Maximum shift of a host atom, defect formation energy and outward shift of the neighbours of point defects in crystals that contain germanium

Using MACE 0.3.16 with MACE-MPA-0, the maximum shift of a host atom, defect formation energy and outward shift of the neighbours were calculated for 9 point defects in crystals that contain germanium. The table below shows what came out.

```
crystal    crystal structure                                                                                        defect  max. shift of a host atom (Å)  defect formation energy (eV)  mean outward shift of neighbours (Å)
HfGeO4                  Cmmm  O vacancy (next to 1 Ge and 2 Hf), −0.8% biaxial strain in the (010) plane, cell of 23 atoms                          0.488                          5.38                                -0.089
Rb4GeS4                P-43m                                                                  Ge vacancy, cell of 35 atoms                          0.863                          4.01                                 0.863
Si2Ge                   P3m1                                                    Si vacancy (site 6 of 8), cell of 47 atoms                          0.836                          2.82                                 0.183
MoSiGe                  I4mm                                                                  Mo vacancy, cell of 26 atoms                          0.060                          2.44                                 0.008
NiGe2               fluorite                                                           Ge-on-Ni antisite, cell of 24 atoms                          0.146                          2.29                                 0.146
SiGe4                   C2/m                                                    Ge vacancy (site 1 of 4), cell of 29 atoms                          0.361                          1.95                                -0.343
Si4GeC                  Imm2                                              C-on-Si antisite (next to 1 C), cell of 30 atoms                          0.324                          1.35                                -0.303
ScGeBiTe4                  –                            Ge-on-Te antisite (next to 3 Bi and 3 Ge), sheet, cell of 28 atoms                          0.275                          1.27                                -0.212
Cu3Ge               P6_3/mmc                                                           Cu-on-Ge antisite, cell of 24 atoms                          0.028                         -0.04                                -0.024
```

Of all the crystals in the table, the Ge vacancy in Rb4GeS4 has the largest maximum shift of a host atom, at 0.863 Å, and the Cu-on-Ge antisite in Cu3Ge has the smallest maximum shift of a host atom, at 0.028 Å. As a rule, crystals with a higher defect formation energy also have a larger maximum shift of a host atom, though the rule does not hold in every case. One exception is given by the Mo vacancy in MoSiGe and the C-on-Si antisite in Si4GeC, with values of defect formation energy of 2.44 eV and 1.35 eV and values of maximum shift of a host atom of 0.060 Å and 0.324 Å. Here the crystal with the higher defect formation energy, the Mo vacancy in MoSiGe, has the smaller maximum shift of a host atom.

We treat the defects as neutral, and we give their energies for an exchange of atoms with the pure elements.